For 14 crystals of four elements we collect here the net spin moments per atom, obtained from calculations with PBE in SIESTA. All structures were first relaxed with PBEsol and then used as they were. It should be kept in mind that the mean atomic mass follows from the formula alone and is not a computed result.

```
crystal      structure  mean atomic mass (u)  net moment per atom (μB)
Mn4NiCuO8        F-43m                    34                     0.785
Zr2HfCrF12        R-3m                    40                     0.282
KCrAs2S7            C2                    42                     0.273
La3TiAl2O9      P4/mmm                    44                     0.049
Sc2TiBiO6           R3                    44                     0.081
Ba2MnFeO6       P4/mmm                    48                     0.683
La2VCuO6        P4/mmm                    49                     0.083
ZrHfMo2O8         C222                    49                     0.295
CoNiSiGe          Pmm2                    55                     0.111
ZrMn6Al3As3      P-6m2                    56                     0.909
MnSbS2Br          C2/m                    64                     1.000
Fe2CoNi8Pt        Amm2                    70                     1.055
MnFe2Ni5Pd4       Pmm2                    74                     1.197
MnFe2Pd4Pt5       Pmm2                   131                     1.096
```

Crystals with a larger net spin moment per atom mostly show a higher mean atomic mass too, even if a few do not follow this pattern. One exception is Mn4NiCuO8: its net spin moment per atom of 0.785 μB is larger than that of La2VCuO6 (0.083 μB), but its mean atomic mass, 34 u, is lower than the 49 u of La2VCuO6. Another case is Ba2MnFeO6 compared with CoNiSiGe. Although Ba2MnFeO6 has a larger net spin moment per atom (0.683 μB versus 0.111 μB), its mean atomic mass (48 u) is lower than that of CoNiSiGe (55 u). If we separate out the 6 crystals that contain manganese, their mean net spin moment per atom comes to 0.945 μB, while the rest average 0.279 μB.